# Results for sodium vacancies: outward shift of the neighbours, maximum shift of a host atom and defect formation energy

For 10 sodium vacancies I calculated the outward shift of the neighbours, maximum shift of a host atom and defect formation energy with PET-OMat-S, using UPET, and the following table sets out the results.

| crystal | crystal structure | defect | mean outward shift of neighbours (Å) | max. shift of a host atom (Å) | defect formation energy (eV) |
|---|---|---|---|---|---|
| NaCrS2 | R-3m | Na vacancy, cell of 27 atoms | 0.0 | 0.1 | 1.860 |
| Na2BrN | P-6m2 | Na vacancy (next to 6 Br), cell of 31 atoms | 0.0 | 0.2 | 0.605 |
| NaAgCl2 | P2/m | Na vacancy (site 2 of 2), cell of 23 atoms | 0.1 | 0.2 | 3.436 |
| BaNa2S2 | P-3m1 | Na vacancy, cell of 29 atoms | 0.2 | 0.3 | 2.026 |
| Na4Mg4Sb3P | Cm | Na vacancy (site 4 of 4), cell of 47 atoms | -0.1 | 0.3 | 1.341 |
| K4Na2Al2As3P | Cm | Na vacancy, cell of 23 atoms | -0.1 | 0.3 | 1.167 |
| Na2PS3 | C2/m | Na vacancy (site 2 of 2), cell of 35 atoms | 0.0 | 0.3 | 2.429 |
| Na3CuO2 | Ibam | Na vacancy (11-fold site), cell of 23 atoms | -0.1 | 0.4 | 1.308 |
| Na3AlP2 | Ibam | Na vacancy (6-fold site), cell of 23 atoms | 0.0 | 0.5 | 1.446 |
| Na3P | P6_3/mmc | Na vacancy (9-fold site), cell of 23 atoms | -0.3 | 0.5 | 0.678 |

The defect formation energy ranges from 0.605 eV for the Na vacancy in Na2BrN up to 3.436 eV for the Na vacancy in NaAgCl2. If I compare two crystals from the table, the one with the larger outward shift of the neighbours more often than not has the higher defect formation energy. Not every pair fits. For the Na vacancy in Na2BrN and the Na vacancy in Na4Mg4Sb3P the outward shift of the neighbours is 0.0 Å and -0.1 Å, the defect formation energy 0.605 eV and 1.341 eV, so the Na vacancy in Na2BrN has the lower defect formation energy in spite of its larger outward shift of the neighbours. For the defect energies, atoms are exchanged with the pure elements, and the defects are neutral.